# Table of gap between filled and empty levels, outward shift of the neighbours, maximum shift of a host atom and defect formation energy for point defects in crystals that contain cadmium

This table gives calculated gap between filled and empty levels, outward shift of the neighbours, maximum shift of a host atom and defect formation energy for 6 point defects in crystals that contain cadmium. The calculations used PBE+D3(BJ) and were run in CP2K 2026.2.

| crystal | crystal structure | defect | gap between filled and empty levels (eV) | mean outward shift of neighbours (Å) | max. shift of a host atom (Å) | defect formation energy (eV) |
|---|---|---|---|---|---|---|
| Mg2ZnCdO4 | P4/mmm | Cd-on-Mg antisite, cell of 32 atoms | 0.08 | 0.1 | 0.1 | 3.1 |
| In2CdO4 | spinel | O vacancy, cell of 27 atoms | 0.16 | −0.1 | 0.3 | 3.6 |
| ZnCd2HgTe4 | I-4 | Hg-on-Cd antisite (site 1 of 2), cell of 40 atoms | 0.28 | 0.0 | 0.0 | 0.6 |
| ZnCd3S4 | Cm | Cd-on-Zn antisite, cell of 32 atoms | 1.20 | 0.2 | 0.2 | 0.3 |
| Li2CdSiO4 | C2/m | O vacancy (5-fold site), −2.4% biaxial strain in the (001) plane, cell of 23 atoms | 1.29 | 0.1 | 0.8 | 5.3 |
| ZnCdSe2 | R3m | Se vacancy (next to 3 Cd and 1 Zn), +2% biaxial strain in the (0001) plane, cell of 27 atoms | 1.36 | −0.4 | 0.7 | 2.2 |

As a rule, though with some exceptions, the maximum shift of a host atom is larger for crystals whose gap between filled and empty levels is larger. The tendency does not hold for the Hg-on-Cd antisite in ZnCd2HgTe4 and the Cd-on-Mg antisite in Mg2ZnCdO4: the Hg-on-Cd antisite in ZnCd2HgTe4 has the larger gap between filled and empty levels of the two, 0.28 eV against 0.08 eV, but its maximum shift of a host atom, 0.0 Å, is smaller than that of the Cd-on-Mg antisite in Mg2ZnCdO4, 0.1 Å. Among these crystals, the O vacancy in Li2CdSiO4 shows the largest maximum shift of a host atom (0.8 Å), while the Hg-on-Cd antisite in ZnCd2HgTe4 shows the smallest (0.0 Å). Only neutral defects are treated, and the energies assume exchange of atoms with the pure elements.